Density of states near the Fermi level, degree of spin polarisation near the Fermi level and net spin moment per atom across a set of crystals of three elements

The table summarizes PBE results from FLEUR for the density of states near the Fermi level, degree of spin polarisation near the Fermi level and net spin moment per atom of 8 crystals of three elements. We used crystal structures relaxed earlier with PBEsol.

| crystal | structure | DOS within 0.2 eV of the Fermi level (states/eV per atom) | degree of spin polarisation (%) | net moment per atom (μB) |
|---|---|---|---|---|
| YMnGa | P4/nmm | 0.90 | 44.10 | 0.78 |
| CoCu2Ag | R-3m | 0.67 | 53.14 | 0.40 |
| Fe2AsI | P-6m2 | 1.00 | 54.20 | 0.96 |
| Co3PdPt2 | P4/mmm | 1.10 | 68.05 | 1.11 |
| Ni5Pd2Pt | Cmmm | 1.54 | 72.78 | 0.56 |
| FeCoNi2 | R3m | 1.16 | 73.00 | 1.43 |
| NbVO4 | I-4m2 | 0.54 | 89.31 | 0.31 |
| HfVO4 | Cmmm | 0.52 | 100.00 | 0.17 |

The density of states near the Fermi level spans from 0.52 states/eV per atom for HfVO4 up to 1.54 states/eV per atom for Ni5Pd2Pt. Broadly, crystals with a higher density of states near the Fermi level also tend to have a larger net spin moment per atom. Still, there are departures from the trend, such as Ni5Pd2Pt and Fe2AsI. Here Ni5Pd2Pt has the higher density of states near the Fermi level, at 1.54 states/eV per atom against 1.00 states/eV per atom, while its net spin moment per atom is smaller, at 0.56 μB against 0.96 μB.